# Mean nearest-neighbour distance, lattice parameter c and formation energy for a set of crystals of space group Cm that contain tin

We report the mean nearest-neighbour distance, lattice parameter c and formation energy of 8 crystals of space group Cm that contain tin. The values were obtained from PBE+D3(BJ) calculations in CP2K.

| crystal | mean nearest-neighbour distance (Å) | c (Å) | formation energy (eV/atom) |
|---|---|---|---|
| CdSnO3 | 2.109 | 5.60 | -1.23 |
| SrCaSnPbO6 | 2.162 | 5.84 | -2.02 |
| SnSiO3 | 1.814 | 6.86 | -1.89 |
| Si2Sn | 2.425 | 8.22 | 0.15 |
| Si7GeSn4 | 2.443 | 8.26 | 0.14 |
| Si3Ge5Sn4 | 2.483 | 8.40 | 0.10 |
| SiGe3Sn2 | 2.500 | 8.44 | 0.08 |
| Ge2Sn | 2.537 | 8.52 | 0.05 |

A larger mean nearest-neighbour distance generally goes with a larger lattice parameter c, although not in every case. The tendency does not hold for CdSnO3 and SnSiO3. Although CdSnO3 has a larger mean nearest-neighbour distance, 2.109 Å compared with 1.814 Å, its lattice parameter c of 5.60 Å is smaller than the 6.86 Å of SnSiO3. The 3 crystals that contain oxygen have a mean lattice parameter c of 6.10 Å, compared with 8.37 Å for the others. Ge2Sn shows the largest lattice parameter c, 8.52 Å. At the other end, CdSnO3 has the smallest lattice parameter c, 5.60 Å.